Crystals that contain arsenic and their band gap, density and mean nearest-neighbour distance

This table gives band gap, density and mean nearest-neighbour distance for 10 crystals that contain arsenic. The values are not measured. They were calculated with RPBE, using VASP. Unlike the other columns, the mean atomic mass is fixed by the formula and needs no calculation.

```
crystal             band gap (eV)  density (g/cm³)  mean nearest-neighbour distance (Å)  mean atomic mass (u)
Al4As3P (Pm)                 1.71            3.239                                2.451                  45.5
Al2BAs3 (I-4m2)              0.84            3.886                                2.340                  48.3
B2SbAs (R3m)                 0.77            5.482                                2.148                  54.6
Ga3BAs4 (P-43m)              0.48            5.004                                2.306                  65.0
CdGeAsN (P3m1)               0.00            5.415                                2.139                  68.5
SrNi2As2 (I4/mmm)            0.00            6.171                                2.585                  71.0
Ga3InAs4 (P-43m)             0.00            4.976                                2.552                  78.0
Cu6PtAs (Fm-3m)              0.00            9.981                                2.676                  81.4
In2AsP (P-4m2)               0.00            4.820                                2.643                  83.9
InAs (zinc blende)           0.00            5.143                                2.710                  94.9
```

Among these crystals, the mean nearest-neighbour distance ranges from 2.139 Å for CdGeAsN to 2.710 Å for InAs. The mean nearest-neighbour distance and the mean atomic mass tend to rise together: a larger mean nearest-neighbour distance usually goes with a higher mean atomic mass. Compare Al4As3P and CdGeAsN. Al4As3P has the larger mean nearest-neighbour distance, 2.451 Å against 2.139 Å. Its mean atomic mass, however, is lower: 45.5 u against 68.5 u.

When comparing with measurements, expect band gaps from RPBE to be smaller as a rule.